We report the net spin moment per atom and work function of 7 single layers, calculated at the r2SCAN level with GPAW 26.7.0.

\begin{tabular}{lrr}
\hline
crystal & net moment per atom (μB) & work function (eV) \\
\hline
HfVSe2S2 & 0.18 & 6.001 \\
HfVTeSeS2 & 0.20 & 5.626 \\
FeCl2 & 1.33 & 5.356 \\
TiBr3 & 0.25 & 5.241 \\
FeBr2 & 1.33 & 5.187 \\
HfVTe2S2 & 0.21 & 5.401 \\
VSe2 & 0.36 & 5.351 \\
\hline
\end{tabular}

On average, net spin moment per atom is 0.24 μB for the 4 crystals that contain vanadium and 0.97 μB for the rest. Where the net spin moment per atom is larger, the work function is usually smaller. For FeCl2 and TiBr3, the trend is reversed: 1.33 μB against 0.25 μB in net spin moment per atom, but 5.356 eV against 5.241 eV in work function, so the work function of FeCl2 is larger.